We calculated the defect formation energy and maximum shift of a host atom of 9 point defects in crystals that contain silicon with SevenNet-0. The runs were done in SevenNet 0.13.0. The table below collects the results.

| crystal | crystal structure | defect | defect formation energy (eV) | max. shift of a host atom (Å) |
|---|---|---|---|---|
| Si2Ge | P-3m1 | Si interstitial, cell of 25 atoms | 2.6 | 2.5 |
| SiO2 | P4_2/mnm | F interstitial, cell of 25 atoms | 3.8 | 0.6 |
| LaTaSi2O8 | I-4m2 | Si vacancy (site 2 of 2), cell of 47 atoms | 8.8 | 0.5 |
| Si5GeC4 | Imm2 | C vacancy (site 1 of 2), cell of 29 atoms | 1.6 | 0.3 |
| Si5Ge2SnC4 | P3m1 | Sn-on-Si antisite (site 3 of 5), cell of 36 atoms | 1.1 | 0.3 |
| Si3Ge2 | C2/m | Ge vacancy (next to 1 Ge and 3 Si), cell of 29 atoms | 2.3 | 0.3 |
| CaAl8Au4Si | P4mm | Au vacancy (site 1 of 4), cell of 27 atoms | 2.0 | 0.2 |
| SiGeSn2 | P-4m2 | Sn-on-Ge antisite, +0.5% biaxial strain in the (001) plane, cell of 32 atoms | 0.2 | 0.1 |
| W2Si3Ge | P2/m | Ge-on-Si antisite (next to 1 Ge, 4 Si and 5 W), cell of 24 atoms | 0.7 | 0.0 |

A larger maximum shift of a host atom usually goes with a higher defect formation energy in this set. Compare the Si interstitial in Si2Ge with the Si vacancy in LaTaSi2O8. The maximum shift of a host atom is larger for the Si interstitial in Si2Ge (2.5 Å against 0.5 Å). The defect formation energy is lower for the Si interstitial in Si2Ge (2.6 eV against 8.8 eV). The trend likewise fails for the Sn-on-Si antisite in Si5Ge2SnC4 and the Au vacancy in CaAl8Au4Si. With 0.3 Å against 0.2 Å, the Sn-on-Si antisite in Si5Ge2SnC4 has the larger maximum shift of a host atom. The defect formation energy of the Sn-on-Si antisite in Si5Ge2SnC4 (1.1 eV) is still lower than that of the Au vacancy in CaAl8Au4Si (2.0 eV). The maximum shift of a host atom spans from 0.0 Å for the Ge-on-Si antisite in W2Si3Ge to 2.5 Å for the Si interstitial in Si2Ge. The pure elements serve as the source and sink of atoms for each defect energy. All defects are neutral.